## Computed maximum zone-centre phonon frequency without LO shift, density and mean nearest-neighbour distance in crystals that contain tellurium

In this table you will find 10 crystals that contain tellurium. I computed their maximum zone-centre phonon frequency without LO shift, density and mean nearest-neighbour distance with PET-MAD-S 1.6, running UPET.

\begin{tabular}{lrrrr}
\hline
crystal & structure & max. phonon at Γ, no LO shift (cm⁻¹) & density (g/cm³) & mean nearest-neighbour distance (Å) \\
\hline
Sc2GeTe2Se2 & Imm2 & 231.8 & 5.1 & 2.70 \\
Cd5TeS4 & R3m & 294.0 & 5.0 & 2.57 \\
Ge3TeSeS & Cm & 244.5 & 5.1 & 2.58 \\
ZrCdCu2Te4 & Aem2 & 224.7 & 5.8 & 2.62 \\
Bi2TeS2 & I4\_1md & 312.5 & 5.8 & 2.67 \\
In2TeSe & R-3m & 127.9 & 6.5 & 3.00 \\
Cd8Te4Se3S & C2/m & 180.0 & 6.9 & 2.87 \\
MgSnTeSe & P3m1 & 239.2 & 4.3 & 2.73 \\
MoTeSe6 & P4/mmm & 225.0 & 4.2 & 2.49 \\
SbAsTe2Se & Imm2 & 181.3 & 6.2 & 2.88 \\
\hline
\end{tabular}

Of the crystals in the table, Cd8Te4Se3S has the highest density (6.9 g/cm³) and MoTeSe6 the lowest (4.2 g/cm³). Where the density is higher, the mean nearest-neighbour distance is mostly larger as well. Compare ZrCdCu2Te4 and MgSnTeSe. The density is 5.8 g/cm³ for ZrCdCu2Te4 and 4.3 g/cm³ for MgSnTeSe, the mean nearest-neighbour distance 2.62 Å and 2.73 Å. Here the crystal with the higher density has the smaller mean nearest-neighbour distance, contrary to the trend.